# Results for point defects in crystals that contain nitrogen: gap between filled and empty levels and maximum atomic spin moment

Below are 9 point defects in crystals that contain nitrogen with their gap between filled and empty levels and maximum atomic spin moment. The values come from calculations with optB86b-vdW, run in VASP. All calculations start from structures relaxed with PBEsol.

```
crystal   crystal structure                                      defect  gap between filled and empty levels (eV)  max. spin moment of an atom (μB)
Al5BN6                   R3            B interstitial, cell of 49 atoms                                      0.89                              0.25
Si3N4                P6_3/m            N interstitial, cell of 29 atoms                                      0.67                              0.47
BN                        –           Ge-doped, sheet, cell of 32 atoms                                      0.51                              0.34
AlGa2N3                Imm2                Al vacancy, cell of 29 atoms                                      0.43                              0.42
Si3Ge3N8                P-6                   C-doped, cell of 28 atoms                                      0.21                              0.37
Al3B5N8                  Cm                   S-doped, cell of 32 atoms                                      0.16                              0.21
GaInN2                P-4m2                In vacancy, cell of 31 atoms                                      0.07                              0.42
Si5GeN8                R-3m  Si vacancy (4-fold site), cell of 27 atoms                                      0.00                              0.00
SiGe5N8                 I-4  Ge vacancy (site 1 of 2), cell of 27 atoms                                      0.00                              0.48
```

The maximum atomic spin moment does not follow the gap between filled and empty levels in any clear way. Of these crystals, 3 contain germanium. Their mean gap between filled and empty levels is 0.07 eV, against 0.46 eV for the others.